Calculations with PBE+D3(BJ) in CP2K 2026.2 were performed for 6 crystals that contain aluminium, and the resulting minimum direct gap, mean nearest-neighbour distance and density are collected in the table below.

```
crystal      structure  minimum direct gap (eV)  mean nearest-neighbour distance (Å)  density (g/cm³)
AlCuS2           I-42d                      1.8                               2.2660            3.547
AlHO2             Pnnm                      6.1                               1.3861            3.575
Al2GaP3           P3m1                      2.1                               2.3607            2.951
AlB3N4            Pmm2                      2.8                               1.4992            2.343
Al2GaIn2As5        R3m                      0.2                               2.4919            4.809
Al2GaInN4        I-42m                      1.9                               1.9471            5.131
```

A larger mean nearest-neighbour distance tends to go with a smaller minimum direct gap in this table. An exception is found in Al2GaP3 and AlCuS2: Al2GaP3 has the larger mean nearest-neighbour distance of the two (2.3607 Å against 2.2660 Å), yet its minimum direct gap is larger than that of AlCuS2 (2.1 eV against 1.8 eV).